**Substitution energy and distance to the site's neighbours of point defects in crystals that contain silicon**

Table 1 gives calculated values of substitution energy and distance to the site's neighbours for 7 point defects in crystals that contain silicon. The calculations used PBE and were run in VASP.

| crystal | crystal structure | defect | substitution energy (eV) | mean distance to neighbours (Å) |
|---|---|---|---|---|
| TaSiC2 | P3m1 | Nb-doped, cell of 32 atoms | 0.0 | 2.0921 |
| Zr2SiGeO8 | I-4 | Bi-doped, cell of 24 atoms | 8.1 | 2.3558 |
| MoSiC2 | P-4m2 | Sb-doped, cell of 32 atoms | 0.9 | 2.1911 |
| Si3GeC4 | P3m1 | N-doped, cell of 32 atoms | 0.2 | 1.9490 |
| Si9Ge | Cm | P-doped, cell of 30 atoms | 0.3 | 2.3516 |
| ScCuSi | P-62m | As-doped, cell of 27 atoms | -0.3 | 2.6557 |
| SiC | P6_3mc | N-doped, cell of 48 atoms | 0.0 | 1.9280 |

Knowing the distance to the site's neighbours of a crystal in this table says little about its substitution energy. The distance to the site's neighbours is almost identical for Bi-doped Zr2SiGeO8 (2.3558 Å) and P-doped Si9Ge (2.3516 Å). The substitution energy, by contrast, is 8.1 eV for Bi-doped Zr2SiGeO8 and 0.3 eV for P-doped Si9Ge. The defects are neutral. Their energies refer to atoms exchanged with the pure elements.